For 9 crystals of space group P2/m, the band gaps given below were calculated with r2SCAN, using GPAW. These calculations used structures relaxed in advance with PBEsol. Unlike the other columns, the mean atomic mass is obtained directly from the formula and not from the calculations.

| crystal | band gap (eV) | mean atomic mass (u) |
|---|---|---|
| CrMoGe2S2 | 0.0 | 60 |
| NaLi2F3 | 8.6 | 16 |
| ScGa2InN4 | 1.3 | 44 |
| W3Mo | 0.0 | 162 |
| ScAlGaInN4 | 1.4 | 39 |
| GaIn3Cu4O8 | 0.7 | 50 |
| CrMoC2S2 | 0.0 | 39 |
| ScIn3Cu4O8 | 0.9 | 48 |
| Mo2AsPO | 0.0 | 63 |

For the 4 crystals that contain molybdenum, the band gap averages 0.0 eV. The remaining crystals average 2.6 eV. In general, the band gap is smaller where the mean atomic mass is higher. GaIn3Cu4O8 departs from this tendency: its mean atomic mass is higher than that of CrMoC2S2 (50 u against 39 u), yet its band gap is larger (0.7 eV against 0.0 eV).